Below are maximum zone-centre phonon frequency without LO shift, minimum optical phonon frequency and volume per atom of 12 crystals that contain scandium. They come from PBE calculations run in VASP.

| crystal | structure | max. phonon at Γ, no LO shift (cm⁻¹) | min. optical phonon at Γ (cm⁻¹) | volume per atom (Å³) |
|---|---|---|---|---|
| LaSc3 | Fm-3m | 180.0 | 99 | 27.58 |
| ScGa3 | Cu3Au type | 239.1 | 124 | 17.53 |
| LaScBi2O6 | R3 | 558.1 | 69 | 15.97 |
| YSc2N3 | P-3m1 | 602.9 | 144 | 12.58 |
| Lu2Sc3N5 | Immm | 628.9 | 106 | 12.31 |
| YSc3In3N7 | I4mm | 633.9 | 73 | 12.69 |
| Sc2AlInN4 | P2/m | 661.0 | 132 | 11.20 |
| Sc2AlGaN4 | Cm | 669.5 | 113 | 10.43 |
| La2ScAlO6 | R-3 | 693.2 | 25 | 12.32 |
| ScB2 | P6/mmm | 740.6 | 414 | 10.07 |
| LuScAl2O6 | I-42m | 830.9 | -250 | 9.79 |
| ScAlO3 | I4/mcm | 884.2 | -282 | 9.62 |

The largest volume per atom belongs to LaSc3. The smallest belongs to ScAlO3. Sorting by the volume per atom roughly sorts the crystals by the maximum zone-centre phonon frequency without LO shift in reverse. The tendency does not hold for La2ScAlO6 and Sc2AlInN4. La2ScAlO6 has a larger volume per atom (12.32 Å³ vs. 11.20 Å³). Its maximum zone-centre phonon frequency without LO shift is nonetheless higher (693.2 cm⁻¹ vs. 661.0 cm⁻¹). Some entries in the phonon table are negative. These are imaginary frequencies, listed with a minus sign. They show that the structure is unstable as given.